## Crystals that contain cadmium: calculated band gaps

Calculations with HSE06 in the unnamed plane-wave code have given us the band gaps of 20 crystals that contain cadmium, which are set out in the table below. We took the crystal structures as relaxed earlier with rVV10. Unlike the other columns, the mean atomic mass was not calculated but taken from the formula of each crystal.

| crystal | structure | band gap (eV) | mean atomic mass (u) |
|---|---|---|---|
| CdAu2SnO4 | P4mm | 0.000 | 86.13 |
| Cd2FeBr5Cl | P3m1 | 0.000 | 79.52 |
| ZnCdO2 | P4mm | 0.000 | 52.45 |
| CdO | P4/nmm | 0.000 | 64.20 |
| CdCoSe2 | P-4m2 | 1.528 | 82.32 |
| CdPbS2 | P-6m2 | 0.000 | 95.93 |
| CdGe2Br6 | P-3m1 | 2.998 | 81.90 |
| CdS | P3_221 | 1.734 | 72.23 |
| Cd2TeSe | P4mm | 0.000 | 107.85 |
| CdI2 | R-3m | 3.131 | 122.07 |
| CdHgS2 | P-6m2 | 0.894 | 94.28 |
| CdAg2SnO4 | P4mm | 0.000 | 63.86 |
| CdTe | rock salt | 0.000 | 120.00 |
| CdSn3O4 | P4mm | 1.136 | 66.57 |
| CdI2 | CdI2 type | 3.172 | 122.07 |
| MgCdS2 | P-6m2 | 1.944 | 50.21 |
| CdSn5S6 | Cmm2 | 0.566 | 74.86 |
| CdCl2 | R-3m | 4.649 | 61.10 |
| CdI2 | P3m1 | 3.081 | 122.07 |
| CdSiP2 | P3m1 | 0.000 | 50.61 |

Within this set, the band gap does not follow the mean atomic mass in any recognisable way. MgCdS2 and CdSiP2 have almost the same mean atomic mass (50.21 u and 50.61 u), yet their band gap differs clearly, at 1.944 eV and 0.000 eV. If we group together the 3 crystals that contain iodine, their mean band gap comes to 3.128 eV, while the other crystals average 0.909 eV.